We calculated the volume per atom, density and band gap of 9 crystals that contain phosphorus with r2SCAN, using VASP 6.6.1, and collected the results in the table below.

| crystal | structure | volume per atom (Å³) | density (g/cm³) | band gap (eV) |
|---|---|---|---|---|
| Ga6As5P | Cm | 22.30 | 5.1 | 1.137 |
| In5Sb2P3 | Cm | 29.20 | 5.2 | 0.227 |
| Sr3VPO8 | R3m | 13.49 | 4.5 | 4.186 |
| In4SbAs2P | Cmmm | 23.71 | 6.7 | 0.000 |
| MgGaP2C2 | Pmm2 | 17.07 | 2.9 | 0.000 |
| GaNi5P | P4/mmm | 11.25 | 8.3 | 0.000 |
| LiCo6P4 | P-6m2 | 10.92 | 6.7 | 0.000 |
| Al2GaPN2 | Cm | 13.40 | 3.8 | 0.489 |
| In4SbP2N | P-4m2 | 24.74 | 5.5 | 0.000 |

For this set of crystals, knowing the volume per atom tells us little about the density. For reference, the density follows from the mean atomic mass over the volume per atom. Taking the mass in u and the volume in Å³, the result times 1.6605 is the density in g/cm³.